The table summarizes PBE+D3(BJ) results from VASP 6.6.1 for the effective hole mass, static permittivity, electronic permittivity and maximum zone-centre phonon frequency without LO shift of 10 crystals of three elements.

| crystal | hole mass (mₑ) | static relative permittivity | electronic relative permittivity | max. phonon at Γ, no LO shift (cm⁻¹) |
|---|---|---|---|---|
| CaMg2Cl6 (C2/m) | 1.31 | 6 | 2.9 | 345.7 |
| LiIO4 (I4_1/a) | 3.19 | 12 | 3.9 | 784.2 |
| LiScBr4 (Cmmm) | 1.30 | 16 | 4.2 | 302.6 |
| SiPCl (Ima2) | 1.06 | 25 | 5.5 | 617.5 |
| ZrNCl (R-3m) | 0.91 | 12 | 5.6 | 607.8 |
| ZrBrN (Pmmn) | 0.71 | 17 | 5.8 | 644.0 |
| YTeCl (P6_3mc) | 0.83 | 13 | 6.6 | 226.9 |
| BiBrO (P4/nmm) | 1.02 | 40 | 6.7 | 451.8 |
| GeSiC2 (P-6m2) | 0.52 | 16 | 9.2 | 920.5 |
| W2TeS3 (Pmc2_1) | 0.83 | 13 | 13.0 | 411.7 |

Broadly, crystals with a larger effective hole mass tend to have a lower electronic permittivity. Not every crystal follows this pattern. Compare BiBrO and ZrBrN, whose effective hole mass values are 1.02 mₑ and 0.71 mₑ, respectively. Although the effective hole mass of BiBrO is larger, its electronic permittivity (6.7) is higher than that of ZrBrN (5.8).